Take 9 crystals that contain bromine. Their effective electron mass and minimum direct gap were worked out with r2SCAN in VASP 6.6.1, and that is what the table shows. We didn't calculate the mean atomic mass. You can read it off the chemical formula.

| crystal | structure | electron mass (mₑ) | minimum direct gap (eV) | mean atomic mass (u) |
|---|---|---|---|---|
| BiBr3 | P6_3/m | 0.9 | 3.28 | 112.17 |
| RbBrO3 | R3m | 0.7 | 4.27 | 42.67 |
| K2TeBr6 | P4/mnc | 0.6 | 2.60 | 76.14 |
| BaPbPBr | Pmm2 | 0.6 | 1.22 | 113.85 |
| Cs2RbAsBr6 | Fm-3m | 0.5 | 3.18 | 90.56 |
| Na2InH4BrO4 | P4/nmm | 0.4 | 3.93 | 25.73 |
| Li4Br3Cl | Pm-3m | 0.4 | 6.30 | 37.87 |
| Cs2SnI5Br | I4mm | 0.3 | 0.55 | 122.10 |
| Mg4CBr4 | I4/mmm | 0.2 | 1.48 | 47.65 |

If you sort by mean atomic mass, the minimum direct gaps tend to drop as you go, so a higher mean atomic mass mostly goes with a smaller minimum direct gap. The tendency does not hold for every pair. BiBr3 has the higher mean atomic mass (112.17 u against 47.65 u for Mg4CBr4), yet its minimum direct gap of 3.28 eV is larger than that of Mg4CBr4, at 1.48 eV.